The following table gives calculated values of maximum atomic spin moment and volume per atom for 11 crystals that contain cobalt. The calculations were carried out in VASP at the PBE level. Unlike the other columns, the mean atomic mass was not calculated but derived from the formula of each crystal.

| crystal | mean atomic mass (u) | max. spin moment of an atom (μB) | volume per atom (Å³) |
|---|---|---|---|
| Lu2Ga8Co (P4/mmm) | 88 | 0.0 | 17.7 |
| BaCo2P2O8 (R-3) | 34 | 2.6 | 12.5 |
| InFe2Co4Pb (R-3m) | 84 | 2.9 | 13.8 |
| SrCo2As4 (Fddd) | 72 | 0.5 | 20.7 |
| Fe4CoSiB2 (I4/mcm) | 42 | 1.6 | 9.6 |
| Al2Co2Cu (R-3m) | 47 | 1.1 | 12.8 |
| Fe3Co2Pd5 (C2/m) | 82 | 3.0 | 13.6 |
| Sr3Ga4Co4 (I-43m) | 71 | 0.4 | 19.7 |
| Co2Ni2B3 (C2/c) | 38 | 0.0 | 8.4 |
| CoAg (Cmmm) | 83 | 1.8 | 14.7 |
| Ti2CoSi (F-43m) | 46 | 1.4 | 13.6 |

Across this table, the maximum atomic spin moment and the volume per atom show no clear relation to each other. For the 3 crystals that contain iron, the mean maximum atomic spin moment is 2.5 μB, and for all other crystals in the table it is 1.0 μB. The calculations leave open whether each crystal can be made in practice, and some of them exist only on paper.